Listed below are 9 sheets that contain selenium, each with its electron affinity, minimum direct gap and ionisation energy, all calculated with rSCAN as implemented in VASP 6.6.1. The geometries were not optimised in this step, having previously been relaxed with PBE+D3(BJ).

| crystal | form | electron affinity (eV) | minimum direct gap (eV) | ionisation energy (eV) |
|---|---|---|---|---|
| WSe2 | 2 layers | 3.794 | 1.7 | 5.186 |
| MoSe2 | 4 layers | 4.213 | 1.6 | 5.172 |
| Sb2Se3 | single layer | 4.356 | 1.1 | 5.395 |
| GaInSeS | single layer | 4.405 | 1.8 | 6.171 |
| Bi2Te2Se | parallel, Te over Bi | 4.490 | 0.9 | 5.335 |
| InSe | 2 layers | 4.505 | 1.5 | 5.957 |
| In2SeS | 2 layers | 4.670 | 1.7 | 6.274 |
| HfSe2 | 4 layers | 5.144 | 1.7 | 5.806 |
| Sn2Se3S | single layer | 5.294 | 1.1 | 6.332 |

At the extremes of the table are GaInSeS, whose minimum direct gap of 1.8 eV is the largest minimum direct gap listed, and Bi2Te2Se, whose minimum direct gap of 0.9 eV is the smallest minimum direct gap. Comparing the electron affinity with the minimum direct gap across the table reveals no consistent pattern. The 3 crystals that contain indium have a mean minimum direct gap of 1.7 eV, compared with 1.4 eV for the remainder.